Calculations with LAK in VASP provided the minimum direct gap and effective electron mass of the 7 crystals that contain lead in the table. Atomic positions and cell parameters were taken from earlier relaxations with rev-vdW-DF2. Mean atomic masses were computed from the formula of each crystal and are not results of the calculations.

| crystal | structure | mean atomic mass (u) | minimum direct gap (eV) | electron mass (mₑ) |
|---|---|---|---|---|
| Pb3SO6 | Cmcm | 75.0 | 2.990 | 0.72 |
| GePbO2 | P4mm | 78.0 | 2.514 | 0.31 |
| Pb3SeO6 | Cmcm | 79.7 | 2.221 | 0.62 |
| SnPbO2 | P4/nmm | 89.5 | 1.997 | 0.32 |
| Pb3TeO6 | Cmcm | 84.5 | 1.256 | 0.60 |
| Pb4TeSe2S | Pm | 143.3 | 0.772 | 0.37 |
| GePbSeS | Pm | 97.7 | 0.718 | 0.45 |

A larger minimum direct gap is mostly accompanied by a lower mean atomic mass in this table. One deviation concerns SnPbO2 and Pb3TeO6: with 1.997 eV against 1.256 eV, SnPbO2 has the larger minimum direct gap, yet its mean atomic mass, 89.5 u, is higher than the 84.5 u of Pb3TeO6. Pb3SO6 has the largest minimum direct gap of all entries, 2.990 eV, while GePbSeS has the smallest minimum direct gap, 0.718 eV.